Density, mean nearest-neighbour distance, minimum optical phonon frequency and maximum zone-centre phonon frequency without LO shift across crystals that contain lead

What the table holds is the density, mean nearest-neighbour distance, minimum optical phonon frequency and maximum zone-centre phonon frequency without LO shift of 12 crystals that contain lead, and every value comes from a SevenNet-0 calculation run in SevenNet 0.13.0.

```
crystal,density (g/cm³),mean nearest-neighbour distance (Å),min. optical phonon at Γ (cm⁻¹),"max. phonon at Γ, no LO shift (cm⁻¹)"
VPb3 (Pm-3n),10.42,3.0811,-60.0,144
Pd3GePb2 (R-3m),11.33,2.7433,-34.8,174
Ge5SnPb4 (I-4m2),6.58,2.7690,22.8,181
Si4Ge5Pb (I-4m2),4.70,2.4684,27.2,343
Au3Pb2Sb3O8 (R32),9.52,2.2196,-226.6,362
Au2PbAsP (Amm2),9.79,2.5007,-39.5,367
BaZrRuPbO6 (P4mm),7.34,2.1634,-33.5,640
TaFePb2O6 (P4/mmm),9.38,2.1416,-103.4,650
YPb2BiO6 (P4/mmm),8.20,2.2912,-158.7,672
CaNb2PbO6 (P4/mmm),6.51,2.1816,-56.4,675
Sc2ZrPbO6 (R32),6.11,2.0728,-243.1,685
YTaPb2O6 (P4/mmm),8.56,2.2077,-269.1,788
```

Broadly, crystals with a larger mean nearest-neighbour distance have a lower maximum zone-centre phonon frequency without LO shift, though not every pair follows this. Not every pair fits. With 2.2077 Å, YTaPb2O6 has a larger mean nearest-neighbour distance than TaFePb2O6 (2.1416 Å), and still its maximum zone-centre phonon frequency without LO shift of 788 cm⁻¹ is higher than that of TaFePb2O6, 650 cm⁻¹. Similar mean nearest-neighbour distance doesn't mean similar maximum zone-centre phonon frequency without LO shift, as Au3Pb2Sb3O8 (2.2196 Å) and CaNb2PbO6 (2.1816 Å) show with a maximum zone-centre phonon frequency without LO shift of 362 cm⁻¹ and 675 cm⁻¹ respectively. Split the table into the 7 crystals that contain oxygen and the others, and the mean maximum zone-centre phonon frequency without LO shift is 639 cm⁻¹ for the first group and 242 cm⁻¹ for the second. Of all the crystals here, YTaPb2O6 gives the highest maximum zone-centre phonon frequency without LO shift, 788 cm⁻¹, and VPb3 the lowest maximum zone-centre phonon frequency without LO shift, 144 cm⁻¹. One thing to keep in mind with this table: the negative frequencies aren't really negative. They're imaginary frequencies written with a minus sign, and an imaginary frequency means the structure isn't stable as it stands.